For 10 films with (110) faces, we report the work function and density of states near the Fermi level as obtained from calculations with HISS, run in the unnamed plane-wave code. The crystal structures used here had already been relaxed with r2SCAN before these calculations were run.

```
crystal        crystal structure    film  work function (eV)  DOS within 0.2 eV of the Fermi level (states/eV per atom)
ZrAg5(110)                P4/mmm   8.3 Å                 3.8                                                       0.48
La2BiTe(110)            I4_1/amd   9.2 Å                 3.1                                                       0.49
Ti4CO(110)                I4_1md   7.4 Å                 3.1                                                       0.51
Mg2TaPt3(110)             P4/mmm   8.1 Å                 4.5                                                       0.46
Ti2TaBi(110)              P4/mmm   4.9 Å                 4.2                                                       0.70
Nb8Au(110)                I4/mmm  13.7 Å                 4.5                                                       0.78
FeSi(110)              CsCl type   9.7 Å                 4.8                                                       0.18
Ta3WMo2(110)              P4/mmm   9.0 Å                 4.9                                                       0.61
TiRu2Si(110)             Heusler  10.5 Å                 4.2                                                       0.24
V8Au(110)                 I4/mmm   6.3 Å                 4.6                                                       0.75
```

No clear trend connects the work function with the density of states near the Fermi level here.